Computed density of states near the Fermi level and maximum atomic spin moment for a set of films with (110) faces

Each row of the table is one of 14 films with (110) faces, with its density of states near the Fermi level and maximum atomic spin moment as obtained from PBE calculations in SIESTA 5.4.2.

```
crystal	crystal structure	film	DOS within 0.2 eV of the Fermi level (states/eV per atom)	max. spin moment of an atom (μB)
Al2CoRh(110)	P4/mmm	8.3 Å	0.567	0.3
MnAlCoCu(110)	P4mm	8.3 Å	0.567	3.9
FeCo(110)	CsCl type	10.0 Å	0.599	2.9
Fe3C2(110)	I4/mmm	4.0 Å	0.663	2.3
TiTaCoRu(110)	P4mm	6.5 Å	0.789	1.1
FeRh(110)	–	11 Å, Fe at the surface	0.798	3.3
CoCu2Ag(110)	P4/mmm	5.7 Å	0.817	1.8
CoNiB(110)	Fmmm	7.2 Å	1.009	1.3
Fe2Ni3(110)	I4/mmm	7.1 Å	1.099	3.0
Fe2Ni(110)	I4/mmm	3.5 Å	1.142	2.9
Nb3V2(110)	–	12 Å, V at the surface	1.245	1.8
AlFe(110)	CsCl type	6.0 Å	1.297	2.1
CoNiCuIr(110)	Pmm2	6.4 Å	1.395	1.9
Ni2PdPt(110)	Pmmm	8.7 Å	1.642	0.9
```

The largest maximum atomic spin moment in the table belongs to MnAlCoCu(110) (3.9 μB), and the smallest to Al2CoRh(110) (0.3 μB). For these crystals, the density of states near the Fermi level does not follow the maximum atomic spin moment in any clear way. The 6 crystals that contain iron have a mean maximum atomic spin moment of 2.8 μB, against 1.6 μB for the rest.